Calculated cohesive energies of crystals of three elements

The table lists the cohesive energies of 12 crystals of three elements, calculated with PBEsol in VASP. Structures: relaxed with HSE06+D3 before these calculations. Mean atomic mass is taken from the formula, not from the calculations.

| crystal | mean atomic mass (u) | cohesive energy (eV/atom) |
|---|---|---|
| CSO (R3m) | 20 | 5.476 |
| PNF2 (Cmc2_1) | 21 | 4.789 |
| CuCN (P6mm) | 30 | 5.470 |
| SeCO (R3m) | 36 | 5.158 |
| AgCN (R3m) | 45 | 5.023 |
| AgCN (P6mm) | 45 | 5.035 |
| SiSeS (P2/m) | 46 | 4.266 |
| AuCN (P6mm) | 74 | 5.363 |
| AuCN (R3m) | 74 | 5.314 |
| InBiS3 (R3m) | 84 | 3.615 |
| InBiSe3 (R3m) | 112 | 3.360 |
| InBiTe3 (R3m) | 141 | 3.042 |

Of all entries, CSO shows the highest cohesive energy (5.476 eV/atom) and InBiTe3 the lowest cohesive energy (3.042 eV/atom). In most cases, the cohesive energy is lower where the mean atomic mass is higher. One case against the trend: for AuCN (P6mm) the mean atomic mass is 74 u and the cohesive energy is 5.363 eV/atom, for PNF2 the mean atomic mass is 21 u and the cohesive energy is 4.789 eV/atom. The higher mean atomic mass here comes with the higher cohesive energy. Along InBiS3 3.615 eV/atom, InBiSe3 3.360 eV/atom, InBiTe3 3.042 eV/atom, one element moves down its group and the cohesive energy drops each time. Averaged over the 3 crystals that contain indium, the cohesive energy is 3.339 eV/atom. Averaged over the others, it is 5.099 eV/atom.